## Crystals that contain silicon: elastic constant C33 and mean nearest-neighbour distance

Listed here are 8 crystals that contain silicon together with their elastic constant C33 and mean nearest-neighbour distance. The values were computed with PET-OMat-S in UPET.

```
crystal             C33 (GPa)  mean nearest-neighbour distance (Å)
Y4MnFe3Si4 (P-4m2)         93                                2.547
CoNiSiSn (P4mm)           150                                2.377
ZrWSi2 (P-6m2)            191                                2.487
NiIr3Si4 (R3)             308                                2.422
TaSiC2 (P-4m2)            312                                1.966
V2SiC (R-3m)              327                                2.173
Si2SnC5 (P3m1)            453                                1.741
Si6GeC7 (R3m)             509                                1.900
```

Of all entries, Y4MnFe3Si4 has the largest mean nearest-neighbour distance (2.547 Å) and Si2SnC5 the smallest (1.741 Å). The data indicate that a lower elastic constant C33 is usually found alongside a larger mean nearest-neighbour distance. An exception is found in ZrWSi2 and CoNiSiSn: the mean nearest-neighbour distance of ZrWSi2 is larger (2.487 Å against 2.377 Å), but its elastic constant C33 of 191 GPa is higher than the 150 GPa of CoNiSiSn.